### Table of layer spacing, electron affinity, ionisation energy and mean nearest-neighbour distance across sheets that contain selenium

The following table gives calculated layer spacing, electron affinity, ionisation energy and mean nearest-neighbour distance for 15 sheets that contain selenium. The calculations used r2SCAN+D3(BJ) and were carried out in VASP.

```
crystal                      form  layer spacing (Å)  electron affinity (eV)  ionisation energy (eV)  mean nearest-neighbour distance (Å)
Bi2Te2Se                 2 layers              10.32                   4.538                   5.368                                3.051
Bi2TeSe2     parallel, Se over Te               9.96                   4.728                   5.822                                2.940
BiSbTeSe2                2 layers               9.92                   4.668                   5.595                                2.898
Hf3Te2Se2S2              2 layers               6.49                   4.939                   4.965                                2.629
WSeS                     3 layers               6.39                   3.845                   5.156                                2.450
MoSeS                    4 layers               6.37                   4.167                   5.299                                2.439
SnSe2                    3 layers               6.24                   5.280                   6.292                                2.709
HfSe2                    2 layers               6.22                   4.967                   5.881                                2.664
GeSn3Se8                 2 layers               6.22                   5.527                   6.151                                2.647
ZrHf3Se8                 2 layers               6.21                   5.056                   5.896                                2.666
Zr2TiSe6                 2 layers               6.14                   5.399                   5.730                                2.617
Hf2TiSe3S3               2 layers               6.03                   5.469                   5.954                                2.524
ZrHf2Se2S4               2 layers               6.01                   5.124                   6.289                                2.565
GeAsSe                   3 layers               5.99                   3.830                   5.855                                2.391
AlSe                     3 layers               5.62                   3.446                   5.134                                2.448
```

Sorting by ionisation energy and by electron affinity gives broadly similar orders, since crystals with a higher ionisation energy tend to have a larger electron affinity. A counterexample: GeAsSe (ionisation energy 5.855 eV, electron affinity 3.830 eV) and Hf3Te2Se2S2 (ionisation energy 4.965 eV, electron affinity 4.939 eV). The ionisation energy of GeAsSe is higher, yet its electron affinity is smaller. A second exception is HfSe2, which has a higher ionisation energy than Zr2TiSe6 (5.881 eV against 5.730 eV), yet its electron affinity is smaller than that of Zr2TiSe6 (4.967 eV against 5.399 eV). Averaged over the 3 crystals that contain zirconium, the electron affinity is 5.193 eV, compared with 4.617 eV for the remaining crystals.